## Computed mean nearest-neighbour distance and in-plane Young's modulus of single layers that contain tellurium

Each row of the table is one of 9 single layers that contain tellurium, and the columns give the mean nearest-neighbour distance and in-plane Young's modulus. All values come from calculations with PBEsol, run in Quantum ESPRESSO.

| crystal | mean nearest-neighbour distance (Å) | in-plane Young's modulus (N/m) |
|---|---|---|
| PbTe | 2.99 | 47.83 |
| PtTe2 | 2.68 | 61.42 |
| SnBi2Te4 | 3.08 | 71.97 |
| InTe | 2.81 | 41.64 |
| WTe2 | 2.72 | 94.04 |
| PbBi2Te4 | 3.11 | 69.17 |
| ZrTe2 | 2.88 | 40.16 |
| HfTe2 | 2.86 | 47.75 |
| MoTe2 | 2.71 | 86.67 |

Knowing the in-plane Young's modulus of a crystal in this set does not tell you much about its mean nearest-neighbour distance.